Each row of the table is one of 6 point defects in crystals that contain iron, and the columns give its outward shift of the neighbours and maximum shift of a host atom. The numbers were calculated in GPAW with PBE.

| crystal | crystal structure | defect | mean outward shift of neighbours (Å) | max. shift of a host atom (Å) |
|---|---|---|---|---|
| AlFe | CsCl type | Al-on-Fe antisite, cell of 32 atoms | 0.11 | 0.111 |
| LiFeP | P4/nmm | Li-on-Fe antisite, cell of 24 atoms | 0.11 | 0.111 |
| FeTe | NiAs type | Te vacancy, cell of 31 atoms | 0.03 | 0.106 |
| FeAs2 | Pnnm | Fe-on-As antisite, cell of 24 atoms | 0.01 | 0.098 |
| HfFe2 | cubic Laves | Fe vacancy, cell of 23 atoms | -0.03 | 0.031 |
| TiFe2Sn | Heusler | Fe-on-Sn antisite, cell of 32 atoms | -0.09 | 0.089 |

As a rule, the maximum shift of a host atom is larger where the outward shift of the neighbours is larger. This is a tendency, not a strict law. Compare the Fe vacancy in HfFe2 with the Fe-on-Sn antisite in TiFe2Sn. Although the Fe vacancy in HfFe2 has the larger outward shift of the neighbours (-0.03 Å, against -0.09 Å), its maximum shift of a host atom of 0.031 Å is smaller than the 0.089 Å of the Fe-on-Sn antisite in TiFe2Sn.